Calculated distance to the site's neighbours and change in volume per atom of point defects in crystals that contain oxygen

For 8 point defects in crystals that contain oxygen, the table lists distance to the site's neighbours and change in volume per atom. These are calculated values, obtained with r2SCAN+D3(BJ) in GPAW 26.7.0.

| crystal | crystal structure | defect | mean distance to neighbours (Å) | change in volume (%) |
|---|---|---|---|---|
| Ba2PbO4 | I4/mmm | 25% Cl | 2.6029 | 29.21 |
| MgO | rock salt | 25% F | 2.1779 | 12.31 |
| SiO2 | I4/mcm | Sb-doped, cell of 24 atoms | 2.0094 | 3.93 |
| GaInO3 | R3c | 25% Pb | 2.3302 | 1.98 |
| BiIO | P4/nmm | Sn-doped, cell of 24 atoms | 2.1925 | -1.03 |
| ZnSn7O8 | Pmm2 | 12.5% N | 2.1841 | -2.88 |
| PbO | P4/nmm | 25% Ag | 2.1270 | -4.21 |
| SnO | P4/nmm | 25% In | 2.2536 | -5.17 |

Comparing change in volume per atom with distance to the site's neighbours across these crystals, I find no recognisable pattern. With a distance to the site's neighbours of 2.1779 Å, MgO with 25% F is very close to ZnSn7O8 with 12.5% N at 2.1841 Å. Their change in volume per atom is another matter, at 12.31 % and -2.88 % respectively. Ba2PbO4 with 25% Cl has the largest change in volume per atom in the table, at 29.21 %, and SnO with 25% In the smallest, at -5.17 %.